### Crystals that contain ruthenium: elastic constant C33 and longitudinal speed of sound

This table covers 11 crystals that contain ruthenium. Its columns give the elastic constant C33 and longitudinal speed of sound, computed with PET-MAD-S 1.6 using UPET 0.3.1.

```json
[
  {"crystal": "Ti3Al2RuN2", "structure": "P3m1", "C33 (GPa)": 304.87, "longitudinal speed of sound (km/s)": 7.376},
  {"crystal": "RuWC", "structure": "R3m", "C33 (GPa)": 604.04, "longitudinal speed of sound (km/s)": 5.881},
  {"crystal": "RuWN", "structure": "P4/nmm", "C33 (GPa)": 440.46, "longitudinal speed of sound (km/s)": 5.871},
  {"crystal": "LaRu3B2", "structure": "P6/mmm", "C33 (GPa)": 354.14, "longitudinal speed of sound (km/s)": 5.639},
  {"crystal": "RuMoGe", "structure": "P-6m2", "C33 (GPa)": 388.86, "longitudinal speed of sound (km/s)": 5.492},
  {"crystal": "TiInRu2", "structure": "P4/mmm", "C33 (GPa)": 284.21, "longitudinal speed of sound (km/s)": 5.401},
  {"crystal": "LaRuC", "structure": "P4/nmm", "C33 (GPa)": 122.98, "longitudinal speed of sound (km/s)": 4.720},
  {"crystal": "CuAgIrRu", "structure": "P3m1", "C33 (GPa)": 297.82, "longitudinal speed of sound (km/s)": 4.705},
  {"crystal": "TiTa2Nb2Ru5", "structure": "P4/mmm", "C33 (GPa)": 209.20, "longitudinal speed of sound (km/s)": 4.601},
  {"crystal": "MgZrInRu", "structure": "P4mm", "C33 (GPa)": 85.24, "longitudinal speed of sound (km/s)": 4.480},
  {"crystal": "Ta3NbRu4", "structure": "I4/mmm", "C33 (GPa)": 247.66, "longitudinal speed of sound (km/s)": 4.422}
]
```

In the table, RuWC has the highest elastic constant C33. That value is 604.04 GPa. At the other end sits MgZrInRu, with 85.24 GPa. Put the longitudinal speed of sound next to the elastic constant C33. Where the longitudinal speed of sound is higher, the elastic constant C33 is mostly higher as well. Compare Ti3Al2RuN2 with RuWN. The longitudinal speed of sound is 7.376 km/s for Ti3Al2RuN2 and 5.871 km/s for RuWN. The elastic constant C33 is 304.87 GPa for Ti3Al2RuN2 and 440.46 GPa for RuWN. So here the trend breaks, since the elastic constant C33 of Ti3Al2RuN2 is lower. Likewise for LaRuC compared with Ta3NbRu4. The higher longitudinal speed of sound belongs to LaRuC, with 4.720 km/s against 4.422 km/s. Its elastic constant C33 should then follow the tendency. Instead it is lower, with 122.98 GPa against 247.66 GPa for Ta3NbRu4.